Here are 7 crystals of space group Pmmn with their formation energy, maximum atomic spin moment and volume per atom. The values come from PBE+U calculations run in VASP 6.6.1. The mean atomic mass column comes straight from the formula, not from the calculations.

| crystal | mean atomic mass (u) | formation energy (eV/atom) | max. spin moment of an atom (μB) | volume per atom (Å³) |
|---|---|---|---|---|
| K2VF7 | 26.2 | -2.98 | 0.00 | 16.5 |
| BaCr3O7 | 36.8 | -2.16 | 2.38 | 15.2 |
| MgCrNiO4 | 28.4 | -2.03 | 2.84 | 10.6 |
| CsLi2FeO3 | 35.8 | -1.72 | 4.14 | 19.0 |
| ZnCdFe4O8 | 37.8 | -1.56 | 4.28 | 11.9 |
| ZnFe2O3 | 37.5 | -1.52 | 3.74 | 10.6 |
| GdIn3Cu3 | 98.9 | -0.19 | 6.94 | 19.9 |

As a rule, a higher formation energy goes along with a larger maximum atomic spin moment in this table, though it doesn't hold for every pair. A case that breaks the pattern is ZnFe2O3. Its formation energy is higher than that of CsLi2FeO3 (-1.52 eV/atom vs. -1.72 eV/atom), and still its maximum atomic spin moment is smaller, 3.74 μB against 4.14 μB for CsLi2FeO3. Of all the crystals listed, GdIn3Cu3 has the largest maximum atomic spin moment and K2VF7 the smallest maximum atomic spin moment: 6.94 μB and 0.00 μB, respectively.